# Calculated band gap and effective electron mass for crystals of space group R3

This page collects the calculated band gap and effective electron mass of 7 crystals of space group R3, obtained with mBJ in VASP. Structures come from an earlier relaxation with PBE. The mean atomic mass is not a calculated result but follows from the formula. Whether every one of these crystals can actually be made is not settled by such calculations. Some exist only on paper.

| crystal | band gap (eV) | electron mass (mₑ) | mean atomic mass (u) |
|---|---|---|---|
| ScGa2InO6 | 4.476 | 0.385 | 39.52 |
| AlIn3O6 | 3.389 | 0.303 | 46.74 |
| Mg2HfGeO6 | 5.679 | 0.600 | 39.57 |
| ScAl2BiO6 | 3.947 | 0.742 | 40.39 |
| Mg2ZrGeO6 | 5.532 | 0.913 | 30.85 |
| Mg2TiGeO6 | 4.403 | 2.442 | 26.51 |
| Sc3AlGa4S12 | 2.164 | 0.429 | 41.27 |

A higher mean atomic mass tends to go with a smaller effective electron mass. One exception is ScAl2BiO6 compared with ScGa2InO6: a higher mean atomic mass (40.39 u against 39.52 u), but a larger effective electron mass (0.742 mₑ against 0.385 mₑ). The largest effective electron mass belongs to Mg2TiGeO6 at 2.442 mₑ, the smallest effective electron mass to AlIn3O6 at 0.303 mₑ.